## Band gap, effective hole mass and mean nearest-neighbour distance for crystals of space group R3m that contain nitrogen

Given below: band gap, effective hole mass and mean nearest-neighbour distance of 13 crystals of space group R3m that contain nitrogen. All values were calculated with LDA, using VASP.

| crystal | band gap (eV) | hole mass (mₑ) | mean nearest-neighbour distance (Å) |
|---|---|---|---|
| Sc2AlGa2N5 | 0.616 | 0.7 | 2.116 |
| Y2AlGa2N5 | 0.317 | 0.5 | 2.191 |
| Sc2AlIn2N5 | 0.866 | 0.6 | 2.197 |
| ZnSiN2 | 0.894 | 0.6 | 1.769 |
| Sc3AlInN5 | 0.759 | 0.6 | 2.181 |
| HfSi4GeN8 | 1.457 | 0.7 | 1.852 |
| YSc2In2N5 | 0.595 | 0.4 | 2.276 |
| BN | 3.914 | 0.9 | 1.438 |
| Ga4InN5 | 0.775 | 0.5 | 1.939 |
| Si4GePbN8 | 0.942 | 0.9 | 1.873 |
| InBN2 | 0.940 | 0.4 | 1.689 |
| AlGa4N5 | 2.243 | 0.5 | 1.914 |
| ZrSi4GeN8 | 1.341 | 0.8 | 1.853 |

Range of the band gap: from 0.317 eV for Y2AlGa2N5 to 3.914 eV for BN. Crystals with a larger mean nearest-neighbour distance mostly have a smaller band gap.

This does not hold for AlGa4N5 and ZnSiN2. The mean nearest-neighbour distance of AlGa4N5, 1.914 Å, exceeds the 1.769 Å of ZnSiN2, but the band gap of AlGa4N5 is larger: 2.243 eV against 0.894 eV. Similar mean nearest-neighbour distance, different band gap: Ga4InN5 has 1.939 Å and 0.775 eV, AlGa4N5 has 1.914 Å and 2.243 eV.